Results for longitudinal speed of sound and maximum zone-centre phonon frequency without LO shift of crystals of space group Imm2

For 13 crystals of space group Imm2, the longitudinal speed of sound and maximum zone-centre phonon frequency without LO shift were calculated with PET-OMat-S+D3(BJ) using UPET 0.3.1, and the values are given below.

| crystal | longitudinal speed of sound (km/s) | max. phonon at Γ, no LO shift (cm⁻¹) |
|---|---|---|
| ZnHg4Te5 | 2.8 | 173.93 |
| Lu3NiPt2Bi3 | 3.6 | 177.37 |
| Cd5TeSeS3 | 3.7 | 270.21 |
| AlGa4In2Sb7 | 3.9 | 325.45 |
| AlGa4In2As7 | 4.6 | 368.44 |
| Mg5TeSeS3 | 5.0 | 377.08 |
| AlGa4In2P7 | 5.7 | 448.23 |
| Al3Ga2As3P2 | 5.9 | 435.62 |
| AlGa4In2N7 | 6.8 | 706.92 |
| Zr3Si3N8 | 7.0 | 875.50 |
| YScInN3 | 7.0 | 537.66 |
| Al5AsP4 | 7.3 | 453.90 |
| Al5B2P7 | 8.4 | 688.49 |

Crystals with a higher maximum zone-centre phonon frequency without LO shift tend to have a higher longitudinal speed of sound as well. One exception is given by AlGa4In2N7, whose maximum zone-centre phonon frequency without LO shift (706.92 cm⁻¹) is higher than that of Al5AsP4 (453.90 cm⁻¹) while its longitudinal speed of sound (6.8 km/s) is lower than that of Al5AsP4 (7.3 km/s).